What follows are calculated Fermi velocity and density of states near the Fermi level for 9 crystals that contain palladium. I did the calculations in GPAW 26.7.0 at the r2SCAN level. The atomic positions and cells were taken from a prior PBE relaxation. The column with the mean atomic mass is taken from the formula, not from the calculations.

| crystal | structure | mean Fermi velocity (×10⁵ m/s) | DOS within 0.2 eV of the Fermi level (states/eV per atom) | mean atomic mass (u) |
|---|---|---|---|---|
| InCuAgPd | P3m1 | 8.8 | 0.3 | 98 |
| Mg2PdPt | Heusler | 8.1 | 0.4 | 88 |
| YZnAlPd | F-43m | 6.3 | 0.4 | 72 |
| ZrPdSi2 | P4/mmm | 5.6 | 0.4 | 63 |
| MnCoNiPd | Pmm2 | 4.4 | 0.5 | 70 |
| PdPtAsI | P3m1 | 3.5 | 0.6 | 126 |
| FePd | R-3m | 4.0 | 0.8 | 81 |
| ZrPd | CsCl type | 5.0 | 1.1 | 99 |
| NiPd | NiAs type | 2.6 | 1.5 | 83 |

The density of states near the Fermi level ranges from 0.3 states/eV per atom for InCuAgPd up to 1.5 states/eV per atom for NiPd. Where the density of states near the Fermi level is higher, the Fermi velocity is mostly lower. Compare ZrPd with PdPtAsI. The density of states near the Fermi level of ZrPd is 1.1 states/eV per atom, that of PdPtAsI 0.6 states/eV per atom, but the Fermi velocity of ZrPd, 5.0 ×10⁵ m/s, is higher than that of PdPtAsI, 3.5 ×10⁵ m/s.